### Calculated volume per atom and density for crystals of two elements

For 11 crystals of two elements we calculated the volume per atom and density with PBE+D3(BJ) in VASP 6.6.1, and the table collects the results. Unlike the other columns, the mean atomic mass is fixed by the formula alone.

| crystal | mean atomic mass (u) | volume per atom (Å³) | density (g/cm³) |
|---|---|---|---|
| TiC12 (P6/mmm) | 14.77 | 8.78 | 2.79 |
| AlN (rock salt) | 20.49 | 8.20 | 4.15 |
| S3O (Cu3Au type) | 28.04 | 12.79 | 3.64 |
| GaP (R-3m) | 50.35 | 20.28 | 4.12 |
| SiGe (R-3m) | 50.36 | 21.36 | 3.92 |
| ZrC (rock salt) | 51.62 | 12.76 | 6.72 |
| TiFe (CsCl type) | 51.86 | 12.41 | 6.94 |
| AlSe4 (P4/mmm) | 68.57 | 23.04 | 4.94 |
| GeSe (R3m) | 75.80 | 24.09 | 5.22 |
| BaSn5 (P6/mmm) | 121.81 | 29.46 | 6.87 |
| BiAs (P-3m1) | 141.95 | 30.64 | 7.69 |

If you scan the volume per atom column, the top value belongs to BiAs with 30.64 Å³ and the bottom value to AlN with 8.20 Å³. Roughly speaking, the crystals that have the higher mean atomic mass are also the ones with the larger volume per atom, though there are exceptions. One pair that breaks the pattern is TiFe and GaP. The mean atomic mass of TiFe is 51.86 u and that of GaP is 50.35 u, yet the volume per atom of TiFe, 12.41 Å³, is smaller than the 20.28 Å³ of GaP.